Calculated band gap and volume per atom of crystals that contain aluminium

For 12 crystals that contain aluminium, the band gap and volume per atom below were computed with PBEsol using Quantum ESPRESSO. Mean atomic mass comes from the formula, not from the calculations.

```
crystal,band gap (eV),mean atomic mass (u),volume per atom (Å³)
AlIn5Sb6 (P3m1),0.0,111,33.62
InAlSb2 (Pmn2_1),0.4,96,31.60
Al2CuPtRu2 (P4/mmm),0.0,86,13.25
Al2CoIr (P4/mmm),0.0,76,12.33
AlIn3SbP3 (Pmm2),0.5,73,26.08
ScAlTl2F8 (I4/mmm),4.3,53,15.63
TaAlO4 (Cmc2_1),3.3,45,11.86
YAl2InN4 (C2/m),1.9,39,10.83
MgAlInO4 (Imma),2.7,33,11.14
Al5Ni (R-3c),0.0,32,14.67
Al3B2N5 (R3m),2.9,17,8.67
AlB3N4 (Pm),2.6,14,7.52
```

Broadly, volume per atom and mean atomic mass rise together, so a larger volume per atom usually means a higher mean atomic mass. Al5Ni goes against this: its volume per atom is larger than that of TaAlO4 (14.67 Å³ against 11.86 Å³), yet its mean atomic mass is lower (32 u against 45 u). AlIn3SbP3 and Al2CuPtRu2 form one more exception, as AlIn3SbP3 has the larger volume per atom of the two (26.08 Å³ and 13.25 Å³) but a lower mean atomic mass (73 u and 86 u).